We calculated the shear modulus, bulk modulus and density of 13 crystals of three elements with PET-OMat-S, using UPET. The results are listed below.

\begin{tabular}{lrrr}
\hline
crystal & shear modulus (GPa) & bulk modulus (GPa) & density (g/cm³) \\
\hline
Li3VS4 (P-43m) & 5.5 & 11.80 & 1.57 \\
Li2InSb (P4/mmm) & 18.3 & 36.51 & 5.06 \\
AlIn6Sb7 (Cm) & 18.9 & 41.13 & 5.23 \\
Ga2Cu2Pt (R3m) & 25.0 & 116.33 & 10.63 \\
MgAl3Si8 (R-3m) & 29.1 & 68.00 & 2.52 \\
CrCoSb4 (Fdd2) & 44.0 & 67.78 & 7.66 \\
Mn6Ni5Pt (P2/m) & 45.1 & 172.99 & 8.82 \\
HfZnCd (Imma) & 49.8 & 99.28 & 10.41 \\
Ti5Al10Rh (P4mm) & 68.5 & 112.12 & 4.04 \\
VMn5Co4 (P4/mmm) & 83.3 & 171.31 & 7.93 \\
NbSi2C3 (P3m1) & 103.6 & 192.47 & 4.34 \\
ZrHf4N5 (Immm) & 134.3 & 250.71 & 12.37 \\
TaVN2 (P-6m2) & 224.0 & 321.35 & 10.97 \\
\hline
\end{tabular}

Crystals with a higher shear modulus mostly have a higher bulk modulus as well. CrCoSb4 and Ga2Cu2Pt go against this tendency. CrCoSb4 has the higher shear modulus (44.0 GPa against 25.0 GPa), yet its bulk modulus is lower: 67.78 GPa against 116.33 GPa.